## Films that contain titanium, calculated work function, surface energy and density of states near the Fermi level

Calculated values (PBE, Quantum ESPRESSO 7.5) of the work function, surface energy and density of states near the Fermi level are listed for 19 films that contain titanium.

| crystal | crystal structure | film | work function (eV) | surface energy (J/m²) | DOS within 0.2 eV of the Fermi level (states/eV per atom) |
|---|---|---|---|---|---|
| Ti2Al3Cu(010) | Cm | 5.8 Å | 4.019 | 1.8 | 1.015 |
| HfTiSi4(110) | F222 | 6.4 Å | 4.036 | 2.1 | 0.468 |
| TiS(10-10) | NiAs type | 5.6 Å | 3.902 | 0.9 | 0.648 |
| TiGe2(100) | Fddd | 5.1 Å | 4.638 | 0.9 | 0.502 |
| TiVSi4(110) | F222 | 8.1 Å | 4.131 | 2.3 | 0.670 |
| TiSiGe(100) | Fdd2 | 6.2 Å | 4.021 | 1.8 | 0.793 |
| TiWC2(10-10) | R-3m | 3.5 Å | 3.933 | 2.7 | 0.553 |
| Hf3TiNb2N6(100) | C2/m | 20.0 Å | 2.604 | 1.3 | 0.364 |
| Hf2TiN3(010) | Immm | 6.7 Å | 2.415 | 1.4 | 0.365 |
| Hf2Ti2CN3(11-20) | R-3m | 6.3 Å | 3.505 | 2.8 | 0.487 |
| TiAl4(001) | Immm | 14.0 Å | 4.644 | 1.3 | 0.834 |
| TiRu(110) | CsCl type | 13.1 Å | 4.417 | 2.6 | 0.638 |
| TiAl2Cu(100) | Imm2 | 8.2 Å | 3.751 | 1.4 | 0.881 |
| NaTiO2(11-20) | R-3m | 4.5 Å | 2.105 | 1.0 | 0.171 |
| ZrTiSi2(100) | Pmn2_1 | 5.6 Å | 3.871 | 1.8 | 0.543 |
| TiAs(11-20) | P6_3/mmc | 9.1 Å | 4.228 | 1.4 | 0.800 |
| TiWN2(10-10) | P-3m1 | 4.9 Å | 4.212 | 1.9 | 0.512 |
| TiNiSi(010) | Pnma | 5.5 Å | 4.448 | 2.5 | 1.263 |
| Zr2HfTi2N5(110) | I4/mmm | 8.9 Å | 2.305 | 1.3 | 0.473 |

Similar density of states near the Fermi level, different surface energy: HfTiSi4(110) has 0.468 states/eV per atom and 2.1 J/m², Zr2HfTi2N5(110) has 0.473 states/eV per atom and 1.3 J/m². The surface energy does not follow the density of states near the Fermi level in any clear way.